This table lists the electron affinity, ionisation energy and band gap of 14 films that contain aluminium, which I calculated with HSE06@PBE in GPAW 26.7.0. The structures used here had already been relaxed with r2SCAN.

| crystal | crystal structure | film | electron affinity (eV) | ionisation energy (eV) | band gap (eV) |
|---|---|---|---|---|---|
| Li3Al2GaO6(010) | C2/m | 12.8 Å | 2.123 | 7.291 | 5.17 |
| AlN(110) | zinc blende | 9.3 Å | 2.648 | 6.576 | 3.93 |
| AlAs(10-10) | wurtzite | 3.5 Å | 2.847 | 6.119 | 3.27 |
| GaAlP2(11-20) | P3m1 | 3.8 Å | 3.467 | 6.357 | 2.89 |
| AlGa5N6(10-10) | P31m | 4.8 Å | 3.810 | 6.378 | 2.57 |
| AlInAsP(100) | Pmn2_1 | 8.2 Å | 3.735 | 5.795 | 2.06 |
| Al2In2BP5(010) | Cm | 7.7 Å | 3.896 | 5.862 | 1.97 |
| AlGa2P3(100) | C2 | 11.6 Å | 3.982 | 5.886 | 1.90 |
| AlInTl2Se4(100) | I-42m | 4.0 Å | 4.412 | 6.083 | 1.67 |
| AlGa2Sb3(100) | I-4m2 | 4.4 Å | 3.679 | 5.264 | 1.59 |
| GaAlAs2(100) | Pmn2_1 | 10.1 Å | 4.089 | 5.526 | 1.44 |
| AlGaInP3(010) | Cm | 5.9 Å | 4.620 | 5.927 | 1.31 |
| AlGaBAs3(11-20) | P3m1 | 9.6 Å | 4.111 | 5.315 | 1.20 |
| AlSb(11-20) | wurtzite | 6.5 Å | 4.221 | 5.405 | 1.18 |

Most crystals with a larger band gap come out with a smaller electron affinity. Al2In2BP5(010) has a larger band gap than AlGa2Sb3(100) (1.97 eV against 1.59 eV), yet its electron affinity is larger (3.896 eV against 3.679 eV). The band gap is largest for Li3Al2GaO6(010), at 5.17 eV, and smallest for AlSb(11-20), at 1.18 eV.